Density, volume per atom and minimum direct gap of crystals of two elements

The values in the following table, the density, volume per atom and minimum direct gap of 8 crystals of two elements, were obtained from r2SCAN50 calculations in VASP. The mean atomic mass listed here follows from the formula and is not an outcome of the calculations.

| crystal | structure | density (g/cm³) | volume per atom (Å³) | mean atomic mass (u) | minimum direct gap (eV) |
|---|---|---|---|---|---|
| HgTe | zinc blende | 8.07 | 33.8 | 164 | 2.2 |
| CdTe | zinc blende | 5.81 | 34.3 | 120 | 3.9 |
| ZnTe | zinc blende | 5.68 | 28.2 | 96 | 4.8 |
| InAs | zinc blende | 5.79 | 27.2 | 95 | 2.9 |
| CaTe | zinc blende | 3.13 | 44.5 | 84 | 6.0 |
| BeTe | zinc blende | 5.15 | 22.0 | 68 | 6.8 |
| Si3Sn | R3m | 3.70 | 22.8 | 51 | 3.2 |
| Si3Ge | R3m | 3.23 | 20.1 | 39 | 4.1 |

At 44.5 Å³, the volume per atom of CaTe is the largest in the table. At the other end stands Si3Ge, whose volume per atom of 20.1 Å³ is the smallest. Crystals with a higher mean atomic mass tend to have a larger volume per atom as well. Not every pair fits, however. Compared with CaTe, HgTe has the higher mean atomic mass, 164 u against 84 u, and still its volume per atom of 33.8 Å³ is smaller than the 44.5 Å³ of CaTe.